**Point defects in crystals that contain aluminium: distance to the site's neighbours and maximum gap near the Fermi level**

For 17 point defects in crystals that contain aluminium, the distance to the site's neighbours and maximum gap near the Fermi level were calculated in VASP 6.6.1 at the PBE level and are listed in the table.

```
crystal     crystal structure                                           defect  mean distance to neighbours (Å)  max. gap near the Fermi level (eV)
MgAl2O4                spinel                       Na-doped, cell of 28 atoms                             2.10                                 4.6
AlN                  wurtzite                       Si-doped, cell of 48 atoms                             1.80                                 4.0
Al2O3                    C2/m                       Zr-doped, cell of 30 atoms                             2.05                                 3.6
LuAl2BiO6                  R3                       Sc-doped, cell of 40 atoms                             2.21                                 3.3
La2YAlO6                  R-3                                          16.7% N                             2.03                                 2.7
Al2Ga2GeO8               C2/m                       In-doped, cell of 26 atoms                             2.16                                 2.6
Sc2AlInO6                  R3                       Sn-doped, cell of 40 atoms                             2.29                                 2.5
Al5GaN6                    Cm                                          16.7% O                             1.99                                 2.4
AlB3N4                  P-4m2                                         8.33% Hg                             2.03                                 2.3
Al4C3                    R-3m                       Cd-doped, cell of 28 atoms                             2.13                                 1.9
AlP               zinc blende                       Zn-doped, cell of 32 atoms                             2.39                                 1.6
Ba2TaAlO6              P4/mmm                       Sn-doped, cell of 40 atoms                             2.10                                 1.4
AlSb              zinc blende                       Ge-doped, cell of 32 atoms                             2.50                                 1.2
AlGa3P4                 P-43m                                         16.7% Hg                             2.51                                 1.1
BaAlSiH                  P3m1  25% P, +0.5% biaxial strain in the (0001) plane                             2.55                                 0.5
GaAlSb2                 P-4m2                                         12.5% Cd                             2.80                                 0.3
Al2GaInSb4              P-4m2                       Zn-doped, cell of 32 atoms                             2.66                                 0.2
```

The distance to the site's neighbours is largest for GaAlSb2 with 12.5% Cd and smallest for Si-doped AlN, with values of 2.80 Å and 1.80 Å. The distance to the site's neighbours mostly runs against the maximum gap near the Fermi level. A crystal whose maximum gap near the Fermi level is larger usually has a smaller distance to the site's neighbours.

The tendency does not hold for Sc-doped LuAl2BiO6 and AlB3N4 with 8.33% Hg. With a maximum gap near the Fermi level of 3.3 eV against 2.3 eV, Sc-doped LuAl2BiO6 still has a distance to the site's neighbours of 2.21 Å, which is larger than the 2.03 Å of AlB3N4 with 8.33% Hg. The mean distance to the site's neighbours is 2.65 Å for the 3 crystals that contain antimony and 2.17 Å for all others.